Computed maximum atomic spin moment and gap between filled and empty levels for gold-doped crystals

Using GPAW at the PBE level, we obtained the maximum atomic spin moment and gap between filled and empty levels of 13 gold-doped crystals, as listed below.

| crystal | crystal structure | defect | max. spin moment of an atom (μB) | gap between filled and empty levels (eV) |
|---|---|---|---|---|
| In2CdO4 | spinel | Au-doped, cell of 28 atoms | 0.45 | 0.000 |
| Cr2CdS4 | spinel | Au-doped, cell of 28 atoms | 2.72 | 0.000 |
| ZnO | zinc blende | Au-doped, cell of 32 atoms | 0.29 | 0.000 |
| MgZn3O4 | P3m1 | Au-doped, cell of 32 atoms | 0.36 | 0.000 |
| MgZn2O3 | P3m1 | Au-doped, +0.75% biaxial strain in the (0001) plane, cell of 24 atoms | 0.35 | 0.000 |
| Mg2SnS4 | Pnma | Au-doped, cell of 28 atoms | 0.29 | 0.114 |
| MgZn2CdO4 | Pm | Au-doped, cell of 32 atoms | 0.32 | 0.126 |
| BeBr2 | P3_121 | Au-doped, cell of 27 atoms | 0.30 | 0.161 |
| MgZnO2 | P-4m2 | Au-doped, +2% biaxial strain in the (001) plane, cell of 32 atoms | 0.32 | 0.166 |
| MgO | Pm-3n | Au-doped, cell of 24 atoms | 0.32 | 0.362 |
| ZnCO3 | R-3c | Au-doped, cell of 30 atoms | 0.53 | 0.439 |
| PbF2 | Pnma | Au-doped, cell of 24 atoms | 0.60 | 0.728 |
| CaCdF4 | R-3m | Au-doped, cell of 24 atoms | 0.63 | 0.825 |

Separating the 4 crystals that contain cadmium from the rest gives mean maximum atomic spin moments of 1.03 μB and 0.37 μB, respectively. Comparing the maximum atomic spin moment with the gap between filled and empty levels across the table reveals no clear trend.